Calculations with PBEsol, carried out in the unnamed plane-wave code, yielded the mean nearest-neighbour distance and minimum direct gap of the 15 films that contain aluminium shown in the table.

| crystal | crystal structure | film | mean nearest-neighbour distance (Å) | minimum direct gap (eV) |
|---|---|---|---|---|
| AlAgO2(10-10) | P6_3/mmc | 5.0 Å | 1.90 | 2.6 |
| AlWO4(110) | C2/m | 9.7 Å | 1.86 | 1.0 |
| Sc4AlN5(100) | I4/m | 6.9 Å | 2.05 | 1.2 |
| Al2InAsP2(11-20) | P3m1 | 6.0 Å | 2.39 | 0.6 |
| Al2Ga2InSb5(11-20) | R3m | 8.8 Å | 2.66 | 1.1 |
| Al3InSb3As(11-20) | R3m | 8.7 Å | 2.57 | 0.6 |
| Al3GaP2N2(11-20) | P3m1 | 5.2 Å | 2.03 | 1.5 |
| AlIn4Sb5(010) | Cm | 9.1 Å | 2.75 | 0.9 |
| AlGaIn4As6(010) | Cm | 12.6 Å | 2.52 | 0.7 |
| AlGa2N3(100) | Imm2 | 6.3 Å | 1.85 | 2.1 |
| ScAlN2(110) | P4/mmm | 12.9 Å | 2.08 | 1.2 |
| AlIn4Sb2P3(010) | R3m | 8.6 Å | 2.53 | 1.0 |
| AlN(10-10) | wurtzite | 13.5 Å | 1.85 | 2.9 |
| AlGaInP3(010) | Imm2 | 9.9 Å | 2.38 | 1.3 |
| AlGa2InSb4(11-20) | R3m | 11.0 Å | 2.66 | 0.6 |

As a rule, crystals whose minimum direct gap is larger have a smaller mean nearest-neighbour distance. An exception is formed by Al2Ga2InSb5(11-20) and Al2InAsP2(11-20): Al2Ga2InSb5(11-20) has the larger minimum direct gap (1.1 eV against 0.6 eV), yet its mean nearest-neighbour distance is larger (2.66 Å against 2.39 Å). The 8 crystals that contain indium have a mean minimum direct gap of 0.8 eV, against 1.8 eV for the remaining ones.